Each row is one of 13 films that contain sulfur, with its ionisation energy, band gap and electron affinity as calculated with revTPSS in VASP. One thing to keep in mind is that the structures were relaxed beforehand with a different method, PBEsol.

| crystal | crystal structure | film | ionisation energy (eV) | band gap (eV) | electron affinity (eV) |
|---|---|---|---|---|---|
| KCSN(010) | Pbcm | 13.1 Å | 5.984 | 4.34 | 1.64 |
| Zn3Cd2Se2S3(11-20) | R3m | 6.0 Å | 5.980 | 2.33 | 3.65 |
| Zn2TeS(11-20) | R3m | 4.0 Å | 5.747 | 2.89 | 2.86 |
| In2TeS(110) | Pmn2_1 | 7.8 Å | 5.448 | 0.87 | 4.58 |
| CuBS2(110) | I-42d | 7.0 Å | 5.361 | 1.50 | 3.86 |
| SnS(010) | Pnma | 8.0 Å | 5.127 | 1.15 | 3.97 |
| HgS(10-10) | P6_3mc | 3.6 Å | 5.108 | 1.01 | 4.10 |
| GePbSeS(100) | Pmn2_1 | 4.1 Å | 4.754 | 1.22 | 3.54 |
| Ge5Te2Se2S(010) | Cm | 8.0 Å | 4.741 | 0.53 | 4.21 |
| BaZnSO(100) | Cmcm | 5.9 Å | 4.595 | 2.26 | 2.33 |
| Pb5SeS4(010) | Immm | 8.9 Å | 4.369 | 0.90 | 3.47 |
| PbS(11-20) | NiAs type | 12.2 Å | 4.282 | 0.66 | 3.62 |
| LaSO(110) | Cmce | 5.4 Å | 3.974 | 2.35 | 1.62 |

If we look down the band gap column, KCSN(010) has the largest band gap, 4.34 eV, while Ge5Te2Se2S(010) has the smallest band gap, 0.53 eV. Most of the time, the crystal with the larger electron affinity is the one with the smaller band gap. One exception is CuBS2(110) against Pb5SeS4(010): CuBS2(110) has the larger electron affinity (3.86 eV against 3.47 eV), yet its band gap is larger, 1.50 eV against 0.90 eV. A pair worth pointing out is KCSN(010) and LaSO(110), whose electron affinity is nearly equal at 1.64 eV and 1.62 eV while their band gap clearly isn't, at 4.34 eV and 2.35 eV. If we take just the 3 crystals that contain zinc, their band gap averages 2.49 eV, against 1.45 eV for the other crystals.